### The minimum direct gaps of crystals that contain aluminium from calculation

The table lists the calculated minimum direct gaps of 10 crystals that contain aluminium, obtained with PBE0@PBE in GPAW 26.7.0. The structures had been relaxed with PBE before these calculations. Mean atomic masses are taken from the formulas, not from the calculations.

```
crystal,structure,mean atomic mass (u),minimum direct gap (eV)
AlAgSe2,I-42d,73,2.8
Li2Al3AgO6,C2/m,25,5.3
ZrAl2PbO6,R32,45,5.2
Al2GaInN4,P3m1,37,3.0
AlGaSnO5,P2/m,37,4.5
AlGaAg2S4,I-4,55,3.3
Al5GaN6,P31m,24,5.6
AlGa2P3,I-4m2,43,3.2
AlIn3O6,R3,47,3.9
K2Al2SO3,R-3m,27,4.8
```

A larger minimum direct gap mostly goes with a lower mean atomic mass. One exception is AlIn3O6, whose minimum direct gap (3.9 eV) is larger than that of Al2GaInN4 (3.0 eV) while its mean atomic mass (47 u) is higher than that of Al2GaInN4 (37 u). Among these crystals, Al5GaN6 has the largest minimum direct gap, at 5.6 eV, and AlAgSe2 the smallest minimum direct gap, at 2.8 eV. The minimum direct gap of Li2Al3AgO6 (5.3 eV) is close to that of ZrAl2PbO6 (5.2 eV), whereas their mean atomic mass differs clearly, at 25 u and 45 u.

Whether every crystal listed can be synthesized is not established by these calculations. Some are known only on paper.